Table: volume per atom and density of crystals of two elements

The table below lists the volume per atom and density of 15 crystals of two elements, calculated with PBE in VASP. The mean atomic mass is determined by the formula and does not depend on the calculations.

| crystal | structure | mean atomic mass (u) | volume per atom (Å³) | density (g/cm³) |
|---|---|---|---|---|
| LiBe | P1 | 7.98 | 12.0 | 1.1 |
| MgS | WC type | 28.18 | 18.6 | 2.5 |
| SiB5 | C2/m | 13.69 | 9.0 | 2.5 |
| Si3B2 | P4/mbm | 21.18 | 11.5 | 3.1 |
| Ge3Se2 | R-3c | 75.17 | 29.2 | 4.3 |
| Ba2S | antifluorite | 102.24 | 36.8 | 4.6 |
| Zr7B | Fm-3m | 81.17 | 21.0 | 6.4 |
| CdH | R-3m | 56.71 | 13.9 | 6.8 |
| YMo6 | P6/mmm | 94.94 | 20.6 | 7.7 |
| RhN | Imm2 | 58.46 | 12.2 | 8.0 |
| NaRu3 | P6/mmm | 81.55 | 16.1 | 8.4 |
| AgO | CsCl type | 61.93 | 12.0 | 8.6 |
| InRu2 | fluorite | 105.65 | 19.0 | 9.2 |
| Ta4In3 | P6/mmm | 152.61 | 19.5 | 13.0 |
| W4Ge | Im-3m | 161.60 | 18.9 | 14.2 |

Of the crystals in the table, Ba2S has the largest volume per atom (36.8 Å³) and SiB5 the smallest volume per atom (9.0 Å³). The mean atomic mass and the volume per atom broadly move together. A crystal with a higher mean atomic mass will usually have a larger volume per atom, though not always. Compare W4Ge with Ge3Se2: W4Ge has the higher mean atomic mass (161.60 u against 75.17 u) but the smaller volume per atom (18.9 Å³ against 29.2 Å³).